# Calculated band gaps for crystals of space group C222

Calculations with optB86b-vdW in VASP 6.6.1 were carried out for 8 crystals of space group C222. The table lists the resulting band gaps. The structures were not relaxed in these runs. They had been relaxed earlier with PBEsol. The mean atomic mass column was taken from the formula, not from the calculations.

| crystal | mean atomic mass (u) | band gap (eV) |
|---|---|---|
| Si2GeO6 | 25.0 | 4.62 |
| Ti2SnO6 | 34.5 | 3.53 |
| Si2SnO6 | 30.1 | 3.30 |
| SnC2O6 | 26.5 | 2.37 |
| Cr2MoSi6 | 40.9 | 0.24 |
| HfTa2Si4Ge2 | 88.7 | 0.00 |
| WMo2Si6 | 60.5 | 0.00 |
| AuPtSn8 | 134.2 | 0.00 |

The mean band gap was 3.46 eV among the 4 crystals that contain oxygen and 0.06 eV among the rest. Crystals with a higher mean atomic mass generally had a smaller band gap. The trend did not hold for Ti2SnO6 compared with SnC2O6. Although Ti2SnO6 had the higher mean atomic mass (34.5 u versus 26.5 u), its band gap (3.53 eV) was larger than that of SnC2O6 (2.37 eV).